For 10 crystals of three elements I computed the maximum zone-centre phonon frequency without LO shift, elastic constant C11 and elastic constant C33 with PET-OMat-S. The calculations were carried out in UPET, and the table summarizes the results. The mean atomic mass follows from the formula and does not depend on the calculations.

\begin{tabular}{lrrrr}
\hline
crystal & max. phonon at Γ, no LO shift (cm⁻¹) & C11 (GPa) & mean atomic mass (u) & C33 (GPa) \\
\hline
ScAl3C3 (P-6m2) & 705 & 234 & 23 & 252 \\
TaW2N3 (P-6m2) & 485 & 585 & 98 & 562 \\
Si6Ge5Sn (P3m1) & 460 & 133 & 54 & 146 \\
LiAlS2 (I-42d) & 426 & 68 & 25 & 65 \\
CsRe2P2 (I4/mmm) & 361 & 62 & 113 & 59 \\
AlFeNi2 (P4/mmm) & 325 & 247 & 50 & 207 \\
GaCuS2 (P4/mmm) & 279 & 136 & 49 & 155 \\
Co2NiRu3 (P-3m1) & 254 & 363 & 80 & 429 \\
Zr2ZnPd (P4/mmm) & 186 & 134 & 89 & 126 \\
CdPbSe2 (P4/mmm) & 110 & 80 & 119 & 107 \\
\hline
\end{tabular}

- On the whole, the elastic constant C33 rises with the elastic constant C11: where the elastic constant C11 is higher, the elastic constant C33 is mostly higher too.
- An exception is AlFeNi2: its elastic constant C11 of 247 GPa is higher than that of ScAl3C3 (234 GPa), but its elastic constant C33 is lower, 207 GPa compared with 252 GPa.
- The calculated elastic constant C33 is lowest for CsRe2P2, with 59 GPa, and highest for TaW2N3, with 562 GPa.